**Crystals that contain chromium: computed maximum atomic spin moment, density and formation energy**

We look at 6 crystals that contain chromium in this table. The maximum atomic spin moment, density and formation energy were calculated with rSCAN, using VASP.

| crystal | max. spin moment of an atom (μB) | density (g/cm³) | formation energy (eV/atom) |
|---|---|---|---|
| CrFeAuPt (Pmm2) | 3.60 | 13.92 | -0.169 |
| NbCrC2 (R-3m) | 2.40 | 6.85 | -0.248 |
| CrFePdPt (Pmm2) | 3.38 | 11.97 | -0.241 |
| TaCrC2 (R-3m) | 2.47 | 10.49 | -0.350 |
| CrFeNiPt (Pmm2) | 3.12 | 11.69 | -0.165 |
| TaCrC2 (P4/mmm) | 2.58 | 10.32 | -0.350 |

Crystals with a larger maximum atomic spin moment tend to have a higher density as well. TaCrC2 (P4/mmm) and TaCrC2 (R-3m) break the pattern. TaCrC2 (P4/mmm) has the larger maximum atomic spin moment, at 2.58 μB against 2.47 μB. Its density, 10.32 g/cm³, is lower than the 10.49 g/cm³ of TaCrC2 (R-3m). Among the crystals that contain platinum, 3 in all, the mean maximum atomic spin moment is 3.37 μB. Among the others it is 2.48 μB.